### Crystals that contain copper and their elastic constant C12, elastic constant C44 and mean nearest-neighbour distance

We consider here 9 crystals that contain copper, whose elastic constant C12, elastic constant C44 and mean nearest-neighbour distance were computed with PET-OMAD-S in UPET 0.3.1 and are listed in the table that follows.

| crystal | C12 (GPa) | C44 (GPa) | mean nearest-neighbour distance (Å) |
|---|---|---|---|
| NbCu3Se4 (I-42m) | 69.3 | 17 | 2.386 |
| AlCuAg2 (P4/mmm) | 109.2 | 58 | 2.750 |
| TiCu (CsCl type) | 130.3 | 64 | 2.629 |
| KCu2Se2 (I4/mmm) | 24.5 | 17 | 2.620 |
| MgCu2 (cubic Laves) | 72.5 | 54 | 2.593 |
| CuAu (P4/mmm) | 131.8 | 65 | 2.678 |
| Al3Cu3Ir2 (P-6m2) | 174.2 | 22 | 2.445 |
| Cu2Au (cubic Laves) | 140.1 | 54 | 2.543 |
| GaCuS2 (P3m1) | 69.7 | 23 | 2.228 |

The mean nearest-neighbour distance ranges from 2.228 Å for GaCuS2 to 2.750 Å for AlCuAg2. Taken as a whole, the table shows the elastic constant C44 increasing with the mean nearest-neighbour distance, albeit not in every case.

Compare KCu2Se2 with GaCuS2. With 2.620 Å against 2.228 Å, KCu2Se2 has a larger mean nearest-neighbour distance, yet its elastic constant C44 of 17 GPa is lower than the 23 GPa of GaCuS2. Although the mean nearest-neighbour distance of TiCu, 2.629 Å, is close to that of KCu2Se2, 2.620 Å, their elastic constants C44 differ markedly, at 64 GPa and 17 GPa.